Point defects in crystals that contain nitrogen compared by gap between filled and empty levels and maximum atomic spin moment

The table below lists the gap between filled and empty levels and maximum atomic spin moment of 9 point defects in crystals that contain nitrogen, as calculated with PBE+D3(BJ) in SIESTA 5.4.2. The geometries were not optimised in this step, having previously been relaxed with PBEsol.

```json
[
  {"crystal": "AlBN2", "crystal structure": "P3m1", "defect": "N vacancy (next to 1 B), cell of 35 atoms", "gap between filled and empty levels (eV)": 0.69, "max. spin moment of an atom (μB)": 0.34},
  {"crystal": "InN", "crystal structure": "zinc blende", "defect": "In vacancy, cell of 31 atoms", "gap between filled and empty levels (eV)": 0.00, "max. spin moment of an atom (μB)": 0.64},
  {"crystal": "MgGeN2", "crystal structure": "P3m1", "defect": "Mg vacancy, cell of 35 atoms", "gap between filled and empty levels (eV)": 0.22, "max. spin moment of an atom (μB)": 0.56},
  {"crystal": "LiH2N", "crystal structure": "I-4", "defect": "12.5% C", "gap between filled and empty levels (eV)": 1.48, "max. spin moment of an atom (μB)": 0.67},
  {"crystal": "Si3N4", "crystal structure": "P6_3/m", "defect": "C-doped, cell of 28 atoms", "gap between filled and empty levels (eV)": 0.39, "max. spin moment of an atom (μB)": 0.54},
  {"crystal": "InAlN2", "crystal structure": "R3m", "defect": "Pb-doped, cell of 28 atoms", "gap between filled and empty levels (eV)": 0.00, "max. spin moment of an atom (μB)": 0.20},
  {"crystal": "AlGa2N3", "crystal structure": "Cm", "defect": "Ga vacancy (site 4 of 4), cell of 23 atoms", "gap between filled and empty levels (eV)": 0.00, "max. spin moment of an atom (μB)": 0.63},
  {"crystal": "GaN", "crystal structure": "wurtzite", "defect": "Ga vacancy, cell of 35 atoms", "gap between filled and empty levels (eV)": 0.15, "max. spin moment of an atom (μB)": 0.58},
  {"crystal": "Sr3GaN3", "crystal structure": "P6_3/m", "defect": "Sr vacancy, cell of 27 atoms", "gap between filled and empty levels (eV)": 0.00, "max. spin moment of an atom (μB)": 0.43}
]
```

The gap between filled and empty levels and the maximum atomic spin moment show no discernible correlation here.